Point defects in crystals that contain nitrogen: calculated defect formation energy and density of states near the Fermi level

For 18 point defects in crystals that contain nitrogen, the defect formation energy and density of states near the Fermi level were calculated with GPAW at the PBEsol level. The results are given in the table.

| crystal | crystal structure | defect | defect formation energy (eV) | DOS within 0.4 eV of the Fermi level (states/eV per atom) |
|---|---|---|---|---|
| TiTa2N3 | I4/mmm | Ti-on-Ta antisite, cell of 30 atoms | −1.86 | 0.415 |
| TaNb2N3 | P-62m | Nb-on-Ta antisite, cell of 36 atoms | −0.05 | 0.106 |
| VW2N3 | P-6m2 | N vacancy (next to 6 W), cell of 23 atoms | 0.66 | 0.377 |
| ZrN | NiAs type | Zr vacancy, cell of 35 atoms | 0.93 | 0.277 |
| TaN | P-62m | N vacancy, cell of 35 atoms | 0.95 | 0.190 |
| TaWMo2N4 | P3m1 | N vacancy (next to 1 Mo and 3 W), cell of 31 atoms | 1.21 | 0.615 |
| Ti2CrN3 | P-3m1 | N vacancy (next to 3 Cr and 3 Ti), cell of 23 atoms | 1.85 | 0.531 |
| Ti4C3N | Pm-3m | O interstitial, cell of 33 atoms | 2.16 | 0.250 |
| ZrTi2N3 | P-3m1 | N vacancy (next to 6 Ti), cell of 23 atoms | 2.90 | 0.418 |
| Zr3Hf2N5 | C2/m | Zr vacancy (site 1 of 2), cell of 29 atoms | 2.94 | 0.256 |
| ZrMoN2 | P-6m2 | N vacancy, cell of 35 atoms | 3.11 | 0.322 |
| ZrHfTiN3 | P3m1 | N vacancy (next to 3 Hf and 3 Ti), cell of 23 atoms | 3.19 | 0.382 |
| Ti2Mo2CN | I-4m2 | N vacancy, cell of 29 atoms | 3.40 | 0.712 |
| Zr2HfN3 | P-3m1 | N vacancy (next to 3 Hf and 3 Zr), cell of 23 atoms | 3.47 | 0.344 |
| Zr3HfTi2N6 | P-3m1 | Ti vacancy, cell of 47 atoms | 3.82 | 0.320 |
| HfTi2N3 | P-3m1 | Ti vacancy (site 3 of 3), cell of 47 atoms | 3.97 | 0.368 |
| ZrTiN2 | P-6m2 | Zr vacancy, cell of 35 atoms | 4.19 | 0.311 |
| TaNbN2 | P-6 | Ta vacancy (3-fold site), cell of 35 atoms | 4.96 | 0.217 |

The density of states near the Fermi level ranges from 0.106 states/eV per atom for the Nb-on-Ta antisite in TaNb2N3 to 0.712 states/eV per atom for the N vacancy in Ti2Mo2CN. For the crystals listed, the defect formation energy does not follow the density of states near the Fermi level in any evident way. Neutral defects are considered, with energies referred to exchange of atoms with the pure elements.